We consider here 10 crystals that contain oxygen, whose band gaps were computed with LDA in SIESTA and are listed in the table that follows. Structural relaxation had been carried out in advance with r2SCAN. It should be borne in mind that the mean atomic mass follows from the formula rather than from the calculations.

```
crystal     structure  mean atomic mass (u)  band gap (eV)
Sr3ZrHf2O9     P4/mmm                    57            3.3
TaNbAl2O8          P2                    38            3.2
Sr2CdWO6         Imm2                    57            2.9
K2TaNbO6         Imm2                    45            1.9
Ba2ScBiO6       Fm-3m                    62            1.6
Li3In2CoO6       C2/m                    34            1.0
IrO2         I4_1/amd                    75            0.0
Sr2CrGeO6       Fm-3m                    40            0.0
TaNb2WO8          P-1                    57            0.0
Sr2CrPbO6       Fm-3m                    53            0.0
```

Within this table, the band gap and the mean atomic mass show no clear relation to one another.